**Shear modulus, longitudinal speed of sound and volume per atom in a set of crystals that contain rubidium**

This section reports calculated values of the shear modulus, longitudinal speed of sound and volume per atom for 11 crystals that contain rubidium. All calculations were carried out in CP2K at the LDA level.

| crystal | shear modulus (GPa) | longitudinal speed of sound (km/s) | volume per atom (Å³) |
|---|---|---|---|
| Rb2Te (antifluorite) | 6 | 2.53 | 47.8 |
| RbKTe (half-Heusler) | 6 | 2.76 | 45.1 |
| RbBiO3 (cubic perovskite) | 74 | 5.09 | 15.3 |
| RbKSn2O3 (R-3m) | 22 | 3.79 | 21.0 |
| CsRbAgSbCl6 (F-43m) | 13 | 3.74 | 28.1 |
| RbCdBr3 (cubic perovskite) | 14 | 3.36 | 31.5 |
| Rb2Ca2SbAs (P4mm) | 11 | 3.29 | 35.4 |
| RbKAlAgF6 (F-43m) | 18 | 4.59 | 14.1 |
| RbAsO3 (cubic perovskite) | 121 | 6.97 | 11.5 |
| Rb2BiAsO6 (Fm-3m) | 79 | 5.15 | 13.6 |
| RbSnAs (P6_3mc) | 19 | 3.38 | 31.4 |

The volume per atom ranges from 11.5 Å³ for RbAsO3 to 47.8 Å³ for Rb2Te. Ordering the crystals by longitudinal speed of sound shows that the volume per atom mostly runs the other way. Those with a higher longitudinal speed of sound usually have a smaller volume per atom. The trend does not hold for all pairs. The longitudinal speed of sound of RbBiO3 is higher than that of RbKAlAgF6 (5.09 km/s against 4.59 km/s), but its volume per atom is larger (15.3 Å³ against 14.1 Å³). A comparison of group means shows that the 4 crystals that contain oxygen average 15.3 Å³ in volume per atom, and the others 33.3 Å³. Volumes obtained with LDA tend to be slightly smaller than measured values, which makes the densities slightly too high.